### Worked example: mean nearest-neighbour distance and maximum zone-centre phonon frequency without LO shift of crystals that contain titanium

In this example, 20 crystals that contain titanium are compared. Their mean nearest-neighbour distance and maximum zone-centre phonon frequency without LO shift were calculated with SevenNet-l3i5, using SevenNet 0.13.0. The column of mean atomic mass was not produced by the calculations. It is simply worked out from the formula.

```json
[
  {"crystal": "LaTiGe2", "structure": "Cmcm", "mean atomic mass (u)": 83, "mean nearest-neighbour distance (Å)": 2.7599, "max. phonon at Γ, no LO shift (cm⁻¹)": 225.5},
  {"crystal": "TiIr7", "structure": "Fm-3m", "mean atomic mass (u)": 174, "mean nearest-neighbour distance (Å)": 2.7321, "max. phonon at Γ, no LO shift (cm⁻¹)": 191.3},
  {"crystal": "Li2TiAl", "structure": "Heusler", "mean atomic mass (u)": 22, "mean nearest-neighbour distance (Å)": 2.6946, "max. phonon at Γ, no LO shift (cm⁻¹)": 459.8},
  {"crystal": "Ba2ZrTiS6", "structure": "Pmm2", "mean atomic mass (u)": 61, "mean nearest-neighbour distance (Å)": 2.6183, "max. phonon at Γ, no LO shift (cm⁻¹)": 397.3},
  {"crystal": "HfTi6TaSi8", "structure": "Pmm2", "mean atomic mass (u)": 54, "mean nearest-neighbour distance (Å)": 2.6166, "max. phonon at Γ, no LO shift (cm⁻¹)": 353.7},
  {"crystal": "TiSe", "structure": "NiAs type", "mean atomic mass (u)": 63, "mean nearest-neighbour distance (Å)": 2.6087, "max. phonon at Γ, no LO shift (cm⁻¹)": 204.1},
  {"crystal": "HfTiSi4", "structure": "Amm2", "mean atomic mass (u)": 56, "mean nearest-neighbour distance (Å)": 2.5413, "max. phonon at Γ, no LO shift (cm⁻¹)": 397.8},
  {"crystal": "Zr2Hf2TiS10", "structure": "R-3m", "mean atomic mass (u)": 61, "mean nearest-neighbour distance (Å)": 2.5345, "max. phonon at Γ, no LO shift (cm⁻¹)": 364.4},
  {"crystal": "Y3TiN4", "structure": "Pm-3m", "mean atomic mass (u)": 46, "mean nearest-neighbour distance (Å)": 2.3873, "max. phonon at Γ, no LO shift (cm⁻¹)": 465.4},
  {"crystal": "Ti2Ta3NbC6", "structure": "Pm", "mean atomic mass (u)": 67, "mean nearest-neighbour distance (Å)": 2.2041, "max. phonon at Γ, no LO shift (cm⁻¹)": 680.1},
  {"crystal": "Ti4AsC", "structure": "I-4m2", "mean atomic mass (u)": 46, "mean nearest-neighbour distance (Å)": 2.1992, "max. phonon at Γ, no LO shift (cm⁻¹)": 629.6},
  {"crystal": "Ti2Pb2N3F3", "structure": "Pmmm", "mean atomic mass (u)": 61, "mean nearest-neighbour distance (Å)": 2.1712, "max. phonon at Γ, no LO shift (cm⁻¹)": 769.0},
  {"crystal": "Sr2TiPbO6", "structure": "I4/m", "mean atomic mass (u)": 53, "mean nearest-neighbour distance (Å)": 2.1242, "max. phonon at Γ, no LO shift (cm⁻¹)": 703.6},
  {"crystal": "KLaTi2O6", "structure": "I-42m", "mean atomic mass (u)": 37, "mean nearest-neighbour distance (Å)": 2.1040, "max. phonon at Γ, no LO shift (cm⁻¹)": 773.0},
  {"crystal": "Zr3TiS2O6", "structure": "Pm", "mean atomic mass (u)": 40, "mean nearest-neighbour distance (Å)": 2.0949, "max. phonon at Γ, no LO shift (cm⁻¹)": 706.0},
  {"crystal": "TiTa2CN2", "structure": "Cm", "mean atomic mass (u)": 75, "mean nearest-neighbour distance (Å)": 2.0920, "max. phonon at Γ, no LO shift (cm⁻¹)": 724.3},
  {"crystal": "HfTiO4", "structure": "P-4m2", "mean atomic mass (u)": 48, "mean nearest-neighbour distance (Å)": 1.9851, "max. phonon at Γ, no LO shift (cm⁻¹)": 688.0},
  {"crystal": "HfTi2TaO8", "structure": "P-4m2", "mean atomic mass (u)": 49, "mean nearest-neighbour distance (Å)": 1.9769, "max. phonon at Γ, no LO shift (cm⁻¹)": 663.7},
  {"crystal": "BaTiAl2O6", "structure": "I-42m", "mean atomic mass (u)": 34, "mean nearest-neighbour distance (Å)": 1.9625, "max. phonon at Γ, no LO shift (cm⁻¹)": 780.8},
  {"crystal": "TiSiO4", "structure": "Pnc2", "mean atomic mass (u)": 23, "mean nearest-neighbour distance (Å)": 1.7930, "max. phonon at Γ, no LO shift (cm⁻¹)": 818.6}
]
```

As a rule, crystals with a higher maximum zone-centre phonon frequency without LO shift are seen to have a smaller mean nearest-neighbour distance, although there are exceptions. The trend does not hold everywhere. Compared with HfTi2TaO8, Ti2Pb2N3F3 has a higher maximum zone-centre phonon frequency without LO shift (769.0 cm⁻¹ against 663.7 cm⁻¹), but its mean nearest-neighbour distance is larger (2.1712 Å against 1.9769 Å). For the 7 crystals that contain oxygen, the maximum zone-centre phonon frequency without LO shift averages 733.4 cm⁻¹. The remaining crystals average 450.9 cm⁻¹.